The following table contains calculated maximum atomic spin moments for 18 crystals that contain oxygen. The calculations were done with HSEsol in VASP 6.6.1. Before these calculations, I relaxed all structures with PBEsol. Unlike the other columns, the mean atomic mass was not calculated but obtained from the formula.

```
crystal	structure	mean atomic mass (u)	max. spin moment of an atom (μB)
HfTi2WO8	Cmm2	49	1.04
Ba2FeMoO6	Fm-3m	52	4.00
BaFeO3	cubic perovskite	48	3.69
CrSnO4	Cmmm	39	2.29
La2ScFeO6	Pm	47	4.14
Nd2NiSnO6	P4/mmm	56	2.84
Sr2NbRuO6	P4/mmm	47	0.86
DyVO4	I4_1/amd	46	4.92
NiMoPb2O6	Fm-3m	67	1.72
Sr2FeRuO6	P4/mmm	43	3.96
Mn5O8	C2/m	31	4.38
VPb2SbO6	Amm2	68	1.65
FeHO2	Pmn2_1	22	1.00
La2AlFeO6	R-3	46	0.97
VAgSeO	Pmm2	63	1.89
Sr2NbRuO6	I4/m	47	0.82
NiO	zinc blende	37	1.64
LiNiPO4	Pnma	23	1.75
```

For these crystals, knowing the mean atomic mass says little about the maximum atomic spin moment. DyVO4 has the largest maximum atomic spin moment in the table, at 4.92 μB, while the smallest maximum atomic spin moment, 0.82 μB, belongs to Sr2NbRuO6 (I4/m).